Results for point defects in crystals that contain titanium: change in volume per atom and substitution energy

For 18 point defects in crystals that contain titanium, the change in volume per atom and substitution energy were calculated with PBEsol. The calculations were performed with Quantum ESPRESSO 7.5, and the results are collected in the table.

| crystal | crystal structure | defect | change in volume (%) | substitution energy (eV) |
|---|---|---|---|---|
| ZrTiCN | R3m | Ge-doped, cell of 32 atoms | 3.563 | 3.3 |
| TiRu3O8 | Cmmm | Cl-doped, cell of 24 atoms | 3.777 | 2.4 |
| Ti3CoCuRu | P4mm | Sc-doped, cell of 24 atoms | 1.076 | 0.2 |
| ZrTiSeC | R3m | Te-doped, cell of 28 atoms | 1.768 | 1.6 |
| BaSrTi2O6 | Pmm2 | As-doped, cell of 30 atoms | 9.112 | 8.0 |
| ZrHfTiN3 | P3m1 | Nb-doped, cell of 24 atoms | 0.851 | 1.3 |
| TiPd2WSi4 | P4/mmm | Cd-doped, cell of 32 atoms | 1.657 | 1.9 |
| Ti2TaWN4 | P3m1 | O-doped, cell of 32 atoms | 0.185 | −0.5 |
| TiN | rock salt | Al-doped, cell of 32 atoms | −0.528 | 1.7 |
| Ti4Al2BC | P-3m1 | N-doped, cell of 32 atoms | −0.701 | −2.4 |
| TiC | rock salt | Hf-doped, cell of 32 atoms | 1.616 | 0.3 |
| TiNbInC | P-6m2 | Pb-doped, cell of 32 atoms | 0.369 | 0.6 |
| TiMoSi4 | F222 | W-doped, cell of 36 atoms | 0.044 | 0.5 |
| Ti4AlInC2 | P-6m2 | S-doped, cell of 32 atoms | 2.056 | −0.3 |
| Ti2Zn | I4/mmm | Cu-doped, cell of 27 atoms | −0.593 | 0.2 |
| Ti3Al | P6_3/mmc | Ga-doped, cell of 24 atoms | −0.438 | −0.3 |
| TiTaC2 | R-3m | Zr-doped, cell of 28 atoms | 1.093 | −0.1 |
| Mg2TiO4 | Imma | P-doped, cell of 28 atoms | 5.020 | 7.6 |

With 9.112 %, As-doped BaSrTi2O6 has the largest change in volume per atom of all crystals in the table, whereas the change in volume per atom of N-doped Ti4Al2BC is smallest, at −0.701 %. In general, a higher substitution energy is accompanied by a larger change in volume per atom. An exception to this trend is Al-doped TiN: its substitution energy is higher than that of S-doped Ti4AlInC2 (1.7 eV vs −0.3 eV), yet its change in volume per atom is smaller (−0.528 % vs 2.056 %). When the crystals are divided according to whether they contain oxygen, the mean change in volume per atom is 5.970 % for the 3 that do and 0.801 % for those that do not. Defect energies are reported for neutral defects, with atoms exchanged with the pure elements.